Elastic constant C13 and elastic constant C11 computed for crystals of space group I-4m2

Table 1 gives calculated values of elastic constant C13 and elastic constant C11 for 18 crystals of space group I-4m2. The calculations used MACE-MPA-0 and were run in MACE.

| crystal | C13 (GPa) | C11 (GPa) |
|---|---|---|
| LaTaSi2O8 | 123.6 | 314.2 |
| FeCoPd2 | 142.8 | 206.6 |
| ErNiCuSi2 | 97.1 | 202.3 |
| Zn3Se2S | 49.6 | 107.1 |
| GeSnO4 | 112.0 | 268.3 |
| ZrHfTiSiO8 | 140.1 | 338.5 |
| CaNiAuP2 | 89.0 | 104.8 |
| HfSiGeSnO8 | 137.4 | 349.1 |
| ScTaSi2O8 | 134.9 | 363.4 |
| HfNbO4 | 94.8 | 250.1 |
| BaNiCuP2 | 53.0 | 148.5 |
| YSc2InN4 | 111.8 | 342.9 |
| VMnN | 37.1 | 314.2 |
| Ga2InSbAs2 | 41.9 | 89.4 |
| CdHg4S5 | 43.9 | 75.7 |
| Li2NiAuO4 | 74.1 | 214.5 |
| Si9Pb | 57.8 | 128.8 |
| YTaSi2O8 | 122.8 | 352.9 |

Crystals with a higher elastic constant C11 tend to have a higher elastic constant C13. One exception concerns YSc2InN4 and FeCoPd2. Of the two, YSc2InN4 has the higher elastic constant C11, at 342.9 GPa compared with 206.6 GPa. Its elastic constant C13 of 111.8 GPa is nevertheless lower than the 142.8 GPa found for FeCoPd2. Crystals that contain oxygen number 8 in this table. Their mean elastic constant C13 is 117.5 GPa, compared with 72.4 GPa for the others.